Table of crystals that contain tantalum with mean nearest-neighbour distance and density

I computed mean nearest-neighbour distance and density for 14 crystals that contain tantalum with MACE-MPA-0, using MACE. The results are in the table. I took the mean atomic mass from the formula, not from the calculations.

| crystal | mean nearest-neighbour distance (Å) | density (g/cm³) | mean atomic mass (u) |
|---|---|---|---|
| Na3TaS4 (P-43m) | 2.4878 | 1.92 | 47 |
| K3Ta2NbB2O12 (Amm2) | 1.8607 | 4.80 | 39 |
| TaNbAl2O8 (P2) | 1.9183 | 6.06 | 38 |
| Ba4TaGaO8 (C2/m) | 2.2246 | 6.73 | 66 |
| KLiTa2O6 (R32) | 2.0995 | 6.75 | 50 |
| ScTaPb2O6 (Imm2) | 2.0786 | 8.62 | 74 |
| TaW3Si8 (Cmmm) | 2.6220 | 9.66 | 80 |
| TiTaC2 (R-3m) | 2.1955 | 9.84 | 63 |
| TiTaCu2 (Heusler) | 2.6667 | 10.12 | 89 |
| TaNbCo5Ru (Pmm2) | 2.5889 | 10.99 | 84 |
| TaNbN2 (P-3m1) | 2.2144 | 11.49 | 75 |
| TaRuN2 (P-6) | 2.0438 | 11.87 | 78 |
| Hf3Ta3C4 (P3m1) | 2.2023 | 13.23 | 113 |
| Ta2CoRu (P4/mmm) | 2.6810 | 14.29 | 130 |

Crystals with a higher mean atomic mass mostly have a higher density too. TiTaCu2 and TaRuN2 go against this. TiTaCu2 has the higher mean atomic mass (89 u against 78 u), yet its density is lower: 10.12 g/cm³ against 11.87 g/cm³.

More room per atom explains the result. TiTaCu2 has heavier atoms than TaRuN2, but a volume per atom of 14.6 Å³ against 10.8 Å³ makes it the less dense of the two. The 3 crystals that contain ruthenium have a mean density of 12.38 g/cm³. The others average 8.11 g/cm³.